# Density of states near the Fermi level and work function in films with (11-20) faces that contain copper

The table below lists the density of states near the Fermi level and work function of 15 films with (11-20) faces that contain copper. I calculated all values with PBEsol in Quantum ESPRESSO.

| crystal | crystal structure | film | DOS within 0.2 eV of the Fermi level (states/eV per atom) | work function (eV) |
|---|---|---|---|---|
| TiCuO2(11-20) | R-3m | 4.4 Å | 0.35 | 3.5 |
| CoCuSn2(11-20) | P-3m1 | 7.9 Å | 0.76 | 4.5 |
| Al4CuRu(11-20) | R-3m | 8.2 Å | 0.48 | 4.5 |
| ZnCuO2(11-20) | P3m1 | 8.0 Å | 0.68 | 5.6 |
| LaCu2(11-20) | P6/mmm | 8.6 Å | 0.80 | 3.5 |
| CoCu(11-20) | R-3m | 6.1 Å | 0.95 | 4.6 |
| AlNiCu2(11-20) | R-3m | 5.2 Å | 0.76 | 4.3 |
| Co2Cu(11-20) | CdI2 type | 4.9 Å | 0.92 | 4.5 |
| ZnCu6(11-20) | R-3m | 3.8 Å | 0.35 | 4.3 |
| TiCu(11-20) | WC type | 5.3 Å | 1.30 | 3.4 |
| ScCu2IN2(11-20) | P-6m2 | 8.1 Å | 0.64 | 4.4 |
| AlCu(11-20) | – | 8 Å, Al at the surface | 0.37 | 4.2 |
| Co3CuAg2(11-20) | – | 8 Å, Cu at the surface | 1.01 | 4.5 |
| Al2NiCuPt(11-20) | P3m1 | 4.1 Å | 0.50 | 4.6 |
| NiCu3(11-20) | R-3m | 7.5 Å | 0.63 | 4.5 |

Here the density of states near the Fermi level and the work function appear to go their own ways. Splitting the table in two, I get a mean density of states near the Fermi level of 0.91 states/eV per atom for the 4 crystals that contain cobalt and of 0.62 states/eV per atom for the rest.